Computed density of states near the Fermi level and maximum shift of a host atom for a set of point defects in crystals that contain cobalt

In the table, 9 point defects in crystals that contain cobalt are listed together with their density of states near the Fermi level and maximum shift of a host atom, obtained from PBE calculations performed in VASP 6.6.1.

| crystal | crystal structure | defect | DOS within 0.4 eV of the Fermi level (states/eV per atom) | max. shift of a host atom (Å) |
|---|---|---|---|---|
| YCoIrSi2 | I-4m2 | Y-on-Co antisite, cell of 25 atoms | 0.467 | 0.276 |
| LuYCo4 | F-43m | Y vacancy, cell of 23 atoms | 1.232 | 0.583 |
| Al6Co2Ni3Ir | I4/mmm | Al-on-Ni antisite (14-fold site), cell of 24 atoms | 0.501 | 0.099 |
| TiNbCo4 | F-43m | Nb-on-Co antisite, cell of 24 atoms | 1.419 | 0.121 |
| NbCo2 | cubic Laves | Co vacancy, cell of 23 atoms | 1.609 | 0.063 |
| Co3S4 | Fd-3m | N interstitial, cell of 29 atoms | 0.614 | 0.683 |
| YGa5Co | P4/mmm | Ga-on-Co antisite, cell of 28 atoms | 0.391 | 0.121 |
| CoO | R-3m | Co vacancy, cell of 27 atoms | 0.959 | 0.187 |
| Co3NiSi8 | Pm-3m | Ni-on-Si antisite, cell of 24 atoms | 0.409 | 0.036 |

The lowest density of states near the Fermi level was calculated for the Ga-on-Co antisite in YGa5Co, 0.391 states/eV per atom, whereas the Co vacancy in NbCo2 reaches the highest density of states near the Fermi level in the set, 1.609 states/eV per atom. The maximum shifts of a host atom and densities of states near the Fermi level in the table show no consistent connection.